Here we have 6 crystals with the cubic Laves structure. Their mean nearest-neighbour distance and density of states near the Fermi level were computed with r2SCAN+rVV10, using the unnamed code.

```
crystal  mean nearest-neighbour distance (Å)  DOS within 0.2 eV of the Fermi level (states/eV per atom)
NbCo2                                 2.4888                                                        1.5
ThRu2                                 2.8442                                                        1.2
ThFe2                                 2.7806                                                        1.1
ThNi2                                 2.7083                                                        1.0
ThIr2                                 2.8595                                                        0.9
ThPt2                                 2.9048                                                        0.8
```

The mean nearest-neighbour distance runs from 2.4888 Å for NbCo2 up to 2.9048 Å for ThPt2. For most of these crystals, a higher density of states near the Fermi level goes along with a smaller mean nearest-neighbour distance. The tendency does not hold for ThRu2 compared with ThNi2. Although the density of states near the Fermi level of ThRu2 is higher, at 1.2 states/eV per atom against 1.0 states/eV per atom, its mean nearest-neighbour distance of 2.8442 Å is larger than the 2.7083 Å of ThNi2.